# The volumes per atom of crystals of three elements

Using PET-MAD-S 1.6+D3(BJ) in UPET, we calculated the volumes per atom of 9 crystals of three elements, and the results are collected in the table below. The mean atomic mass in the table is not a calculated result, but follows directly from each formula.

| crystal | mean atomic mass (u) | volume per atom (Å³) |
|---|---|---|
| ZnIn2S4 (R3m) | 60.47 | 22.665 |
| W4Te3Se5 (P3m1) | 126.08 | 22.366 |
| Ca3Sc2N4 (C2/c) | 29.57 | 15.458 |
| CuC2N3 (Cmcm) | 21.60 | 13.165 |
| Cd8TeSe7 (P3m1) | 98.73 | 29.095 |
| ZrSiS (P4/nmm) | 50.46 | 16.779 |
| Al3GaSb4 (P-43m) | 79.71 | 28.944 |
| Mo4Se5S3 (P3m1) | 72.90 | 19.585 |
| Na4SeS (Pmmn) | 33.83 | 23.675 |

On the whole, crystals with a higher mean atomic mass also have a larger volume per atom, though the rule is not strict. The comparison of Mo4Se5S3 with Na4SeS goes against the trend. With 72.90 u to 33.83 u, Mo4Se5S3 has the higher mean atomic mass, but with 19.585 Å³ to 23.675 Å³, its volume per atom is the smaller of the two.